The table lists the mean nearest-neighbour distance and elastic constant C11 of 10 crystals that contain sulfur. All values were calculated with r2SCAN+D3(BJ) in the unnamed plane-wave code.

| crystal | structure | mean nearest-neighbour distance (Å) | C11 (GPa) |
|---|---|---|---|
| GeS2 | P4_2/nmc | 2.2345 | 156.2 |
| Ga4Se3S | P3m1 | 2.4192 | 107.8 |
| CS2 | rutile | 1.5507 | 6.0 |
| Cd3TeS2 | I-4m2 | 2.5937 | 83.2 |
| CdS | wurtzite | 2.5313 | 85.8 |
| LiCuS | half-Heusler | 2.3729 | 128.6 |
| SnSeS | P3m1 | 2.6273 | 122.1 |
| WMoSe2S2 | P-6m2 | 2.4661 | 220.3 |
| HgS | P3_221 | 2.3797 | 38.1 |
| Ga2SeS | P-6m2 | 2.3908 | 112.9 |

There is no clear trend between mean nearest-neighbour distance and elastic constant C11 in this set of crystals. Compare LiCuS and HgS. Their mean nearest-neighbour distance is nearly equal, at 2.3729 Å and 2.3797 Å. Their elastic constant C11 differs clearly, at 128.6 GPa and 38.1 GPa.